**Crystals that contain gallium compared by Debye temperature, shear modulus and volume per atom**

For 9 crystals that contain gallium, the Debye temperature, shear modulus and volume per atom were computed with GFN1-xTB, using tblite 0.8.0. The results are given in the table.

\begin{tabular}{lrrr}
\hline
crystal & elastic Debye temperature (K) & shear modulus (GPa) & volume per atom (Å³) \\
\hline
GaAs (R-3m) & 262.28 & 26 & 25.447 \\
Al4GaAs5 (Imm2) & 309.49 & 28 & 22.136 \\
AlGa2As3 (C222\_1) & 288.37 & 29 & 23.205 \\
GaAl3As4 (P3m1) & 308.89 & 29 & 22.229 \\
AlGa3InAs3P2 (Cm) & 302.64 & 31 & 23.217 \\
Ga4SbAsP2 (I-42m) & 300.12 & 32 & 24.277 \\
Al5GaAs3P3 (P3m1) & 374.67 & 33 & 21.710 \\
Al2GaInP4 (Pm) & 372.71 & 33 & 22.729 \\
Ga4InAs2P3 (Cm) & 319.31 & 34 & 23.345 \\
\hline
\end{tabular}

The Debye temperature and the shear modulus tend to go together in this table: a higher Debye temperature usually comes with a higher shear modulus. The trend does not hold for Al4GaAs5 and Ga4SbAsP2. The Debye temperature is 309.49 K for Al4GaAs5 and 300.12 K for Ga4SbAsP2, while the shear modulus is 28 GPa and 32 GPa respectively, so the shear modulus of Al4GaAs5 is lower.